**Density, elastic constant C12 and shear modulus of crystals of space group R3m**

Listed are 10 crystals of space group R3m with their density, elastic constant C12 and shear modulus, all computed at the SevenNet-l3i5 level in SevenNet 0.13.0. These calculations say nothing about whether every crystal listed can be made. Some of them exist only on paper.

```
crystal,density (g/cm³),C12 (GPa),shear modulus (GPa)
Al5As2P3,2.88,57.23,36.9
Be2Cd3Te5,5.33,30.12,14.5
CdSnSb2,5.42,31.88,6.0
Nb2Co9Mo,9.41,194.46,60.7
RuBiO3,8.73,122.43,27.2
Zn3CdSe3S,4.95,42.84,19.0
ZnHgTeSe,6.53,32.01,15.1
Zn4CdTe4Se,5.40,31.37,17.5
CoPtSeO,10.18,44.39,28.7
Al2TeC,4.34,59.53,27.1
```

The shear modulus is highest for Nb2Co9Mo and lowest for CdSnSb2, at 60.7 GPa and 6.0 GPa. Where the elastic constant C12 is higher, the shear modulus is mostly higher as well.

RuBiO3 and Al5As2P3 run against the tendency. RuBiO3 has the higher elastic constant C12, 122.43 GPa against 57.23 GPa, yet the lower shear modulus, 27.2 GPa against 36.9 GPa. Averaged over the 4 crystals that contain cadmium, the shear modulus is 14.2 GPa. Over the others it is 32.6 GPa.